# A table of point defects in crystals that contain carbon with their change in volume per atom, distance to the site's neighbours and substitution energy

This table holds calculated change in volume per atom, distance to the site's neighbours and substitution energy for 13 point defects in crystals that contain carbon. The method was PET-MAD-S 1.6, run in UPET 0.3.1.

```
crystal     crystal structure                      defect  change in volume (%)  mean distance to neighbours (Å)  substitution energy (eV)
NbSiC2                    R3m  Bi-doped, cell of 28 atoms                 4.757                           2.3113                     3.593
CuCSN                     R3m  Br-doped, cell of 32 atoms                 3.966                           1.7856                     1.765
Hf2Ta3C5                 R-3m   P-doped, cell of 30 atoms                 2.678                           2.4664                     0.867
Si4GeSn2C5                 Pm  Bi-doped, cell of 24 atoms                 1.904                           2.5575                     0.743
Hf2MoSiC4                P3m1   B-doped, cell of 32 atoms                 0.723                           2.1530                     0.707
Si6GeC                     Pm  As-doped, cell of 32 atoms                −0.021                           2.0757                     0.152
Zr2CS                P6_3/mmc  Hf-doped, cell of 32 atoms                −0.252                           2.2886                     0.102
Zr2CN                  P4/mmm  Sc-doped, cell of 32 atoms                −0.398                           2.3261                    −0.251
Ti6CN5                   C2/m   F-doped, cell of 24 atoms                 1.361                           2.3006                    −0.324
Si5SnC6                    R3   N-doped, cell of 48 atoms                −0.419                           1.9502                    −0.960
Si9C                      R3m   B-doped, cell of 40 atoms                 0.646                           1.9926                    −1.077
Hf2TiCN2                 P3m1   F-doped, cell of 24 atoms                 0.785                           2.3705                    −1.339
ZrHfC2                   R-3m   N-doped, cell of 28 atoms                −0.613                           2.3480                    −2.349
```

Here substitution energy and change in volume per atom mostly rise together. A higher substitution energy usually comes with a larger change in volume per atom. Hf-doped Zr2CS is an exception. Its substitution energy is higher than that of F-doped Hf2TiCN2 (0.102 eV against −1.339 eV). Yet its change in volume per atom is smaller: −0.252 % against 0.785 %.

The same happens with As-doped Si6GeC and F-doped Ti6CN5. Of the two, As-doped Si6GeC has the higher substitution energy: 0.152 eV as against −0.324 eV. But the change in volume per atom of As-doped Si6GeC is smaller than that of F-doped Ti6CN5, at −0.021 % as against 1.361 %. The substitution energy ranges from −2.349 eV for N-doped ZrHfC2 to 3.593 eV for Bi-doped NbSiC2.

Each defect carries no charge. The energies assume atoms are exchanged with the pure elements.